Band gap and effective hole mass in a set of crystals of four elements

Below are the band gap and effective hole mass of 7 crystals of four elements. We calculated them with PBE, using CP2K. The calculations used structures already relaxed with a different method, r2SCAN+D3(BJ). Mean atomic mass comes from the chemical formula alone. No calculation was needed for it.

```
crystal	structure	mean atomic mass (u)	band gap (eV)	hole mass (mₑ)
NaHf2HO5	Cm	51.2	3.01	1.515
ZrSn2SeS5	P3m1	63.1	0.70	0.598
WMo3Se2S6	Cm	68.5	0.81	0.804
WMo2Se3S3	Cm	78.8	0.95	0.809
WMoSe2S2	Pm	83.6	0.95	0.821
PtSn2Se5S	Cm	95.5	0.93	0.353
WMoTe2Se2	P-6m2	115.5	0.38	0.615
```

Crystals with a larger band gap tend to have a larger effective hole mass as well. The rule is not strict. PtSn2Se5S is an exception. Its band gap is larger than that of WMoTe2Se2 (0.93 eV against 0.38 eV). Yet its effective hole mass is smaller: 0.353 mₑ against 0.615 mₑ. The mean band gap is 0.77 eV for the 4 crystals that contain molybdenum, and 1.55 eV for the rest.